For each of 10 crystals that contain antimony, the table gives shear modulus and volume per atom. The values come from calculations with PET-MAD-S 1.6, carried out in UPET.

| crystal | shear modulus (GPa) | volume per atom (Å³) |
|---|---|---|
| Ga6SbAs3N2 (Cm) | 43.6 | 19.274 |
| Ga6SbAs3PN (Cm) | 41.8 | 21.026 |
| Al5InSbAs3P2 (P1) | 36.4 | 23.954 |
| AlGa2In3Sb4P2 (C2) | 27.6 | 28.709 |
| Al2GaIn2Sb3As2 (Pm) | 27.2 | 28.744 |
| AlIn3Sb3As (Pmmm) | 26.9 | 25.681 |
| Al4BiSb3 (Pmm2) | 26.4 | 30.205 |
| GaInBiSb (P3m1) | 22.5 | 33.589 |
| SrLi2CdSb2 (Pmc2_1) | 18.1 | 26.437 |
| BaSb2 (P6/mmm) | 11.8 | 36.711 |

Of all entries, Ga6SbAs3N2 has the highest shear modulus, 43.6 GPa, and BaSb2 the lowest shear modulus, 11.8 GPa. Where the volume per atom is larger, the shear modulus is mostly lower. An exception is AlGa2In3Sb4P2: its volume per atom is larger than that of AlIn3Sb3As (28.709 Å³ against 25.681 Å³), but its shear modulus is higher (27.6 GPa against 26.9 GPa). Among the 5 crystals that contain arsenic, the shear modulus averages 35.2 GPa. The other crystals average 21.3 GPa.

These results do not indicate whether every crystal listed can be made. Some of them exist only on paper.